The transverse speed of sound, Poisson's ratio and volume per atom shown here for 9 crystals of four elements were obtained by calculation, with PET-OMAD-S as the method and UPET as the program.

```
crystal            transverse speed of sound (km/s)  Poisson's ratio  volume per atom (Å³)
Mg2Zn4Te3S3 (Cm)                              2.153           0.3282                  24.8
Al2In2SbP3 (Cmm2)                             2.694           0.2973                  24.8
Mg2VGaP4 (I-4)                                2.480           0.3833                  21.9
Ga3In2Sb3N8 (Pm)                              2.145           0.3665                  14.8
ZrTiMo2Si8 (Pm)                               3.588           0.2978                  14.4
RbKW2O6 (Fm-3m)                               3.934           0.2512                  12.2
HfSi4GeN8 (Pm)                                3.266           0.3811                  11.8
Hf4Ta2CN5 (P-3m1)                             3.197           0.2633                  11.2
ZrHf2Ti2N5 (Imm2)                             3.854           0.2598                  10.7
```

- With transverse speeds of sound of 2.153 km/s and 2.145 km/s, Mg2Zn4Te3S3 and Ga3In2Sb3N8 are nearly level, whereas their volumes per atom of 24.8 Å³ and 14.8 Å³ are not.
- As a rule, though not a strict one, the crystals with a higher transverse speed of sound are those with a smaller volume per atom.
- The tendency does not always hold. For Al2In2SbP3 the transverse speed of sound is 2.694 km/s, for Ga3In2Sb3N8 it is 2.145 km/s. The volume per atom of Al2In2SbP3 is 24.8 Å³, which is larger than the 14.8 Å³ of Ga3In2Sb3N8.
- The mean volume per atom is 11.2 Å³ for the 3 crystals that contain hafnium and 18.8 Å³ for all the others.